For 7 oxygen interstitials, the table gives the density of states near the Fermi level and defect formation energy as calculated with PBEsol. The calculations were run in VASP.

| crystal | crystal structure | defect | DOS within 0.4 eV of the Fermi level (states/eV per atom) | defect formation energy (eV) |
|---|---|---|---|---|
| Ti2Al5 | R-3m | O interstitial, cell of 29 atoms | 0.7 | -5.72 |
| Ti2N | P4_2/mnm | O interstitial, cell of 25 atoms | 0.5 | -3.72 |
| TiGa | P4/mmm | O interstitial, cell of 33 atoms | 0.7 | -2.83 |
| GeSn | wurtzite | O interstitial, cell of 37 atoms | 0.1 | -1.50 |
| Zr2CN | R-3m | O interstitial, cell of 29 atoms | 0.2 | -0.34 |
| ZnCu2 | I4/mmm | O interstitial, cell of 28 atoms | 0.3 | 0.04 |
| CsO2 | I4/mmm | O interstitial, −2% biaxial strain in the (001) plane, cell of 25 atoms | 1.2 | 1.47 |

There is no clear connection here between the defect formation energy and the density of states near the Fermi level.